The table lists the band gap, lattice parameter c and lattice parameter b of 8 crystals of space group Pmc2_1 that contain phosphorus, all calculated with PBEsol in Quantum ESPRESSO 7.5.

| crystal | band gap (eV) | c (Å) | b (Å) |
|---|---|---|---|
| GaInAsP | 0.49 | 6.669 | 7.0482 |
| AlInP2 | 1.41 | 6.571 | 6.9187 |
| Al2AsP | 1.55 | 6.458 | 6.8094 |
| AlGaAsP | 1.01 | 6.457 | 6.7874 |
| InBPN | 0.00 | 5.187 | 6.2374 |
| Ga2PN | 0.16 | 5.743 | 6.0778 |
| Mn2AsP | 0.00 | 5.272 | 5.9011 |
| AlBPN | 0.66 | 5.003 | 5.7160 |

GaInAsP has the largest lattice parameter c in the table, 6.669 Å, and AlBPN the smallest, 5.003 Å. On the whole, the lattice parameter c grows with the lattice parameter b: where the lattice parameter b is larger, the lattice parameter c is mostly larger too.

One exception involves InBPN and Ga2PN. Although InBPN has the larger lattice parameter b, with 6.2374 Å against 6.0778 Å, its lattice parameter c of 5.187 Å is smaller than that of Ga2PN, 5.743 Å. Averaged over the 3 crystals that contain nitrogen, the lattice parameter c comes to 5.311 Å, compared with 6.285 Å for the rest.

Calculations with PBEsol usually yield band gaps smaller than those found by measurement.